### Crystals that contain ruthenium: calculated elastic constant C11 and minimum optical phonon frequency

Here are the elastic constant C11 and minimum optical phonon frequency I calculated for 15 crystals that contain ruthenium, using SevenNet-l3i5 as implemented in SevenNet. I included the mean atomic mass, though it comes from the formula alone and not from the calculations.

```
crystal       structure  C11 (GPa)  min. optical phonon at Γ (cm⁻¹)  mean atomic mass (u)
Ni7Ru             Im-3m        192                           -91.01                    64
GaFe2Ru         Heusler        134                           -52.55                    71
Zn3Ru2           P4_132        152                            40.80                    80
Cu3Ru2             R-3m        276                            43.94                    79
Co2Ni2RuSi10       R-3m        199                            49.08                    41
NiIrRu2Si8          R3m        165                            51.10                    56
CoIrRu2Si8          R3m        152                            59.46                    56
NbCo2Ru          P4/mmm        306                            66.75                    78
Sr2TaRuO6        P4/mmm        315                            78.02                    55
CoNiRuSi6          P3m1        187                            79.91                    43
FeRu2Pb         Heusler        180                            96.28                   116
Al3NiRu            I4mm        180                           104.40                    48
Al4CuRu            I422        140                           108.78                    45
Ni2RuSn         Heusler        174                           118.61                    84
CoCu2Ru         Heusler        195                           154.36                    72
```

Of all the crystals in the table, Sr2TaRuO6 has the highest elastic constant C11, at 315 GPa, while GaFe2Ru has the lowest, at 134 GPa. As far as this table goes, the minimum optical phonon frequency shows no clear dependence on the elastic constant C11. The table lists the phonon frequencies, and any that are negative are really imaginary. That is the sign that the structure is not stable in this particular form.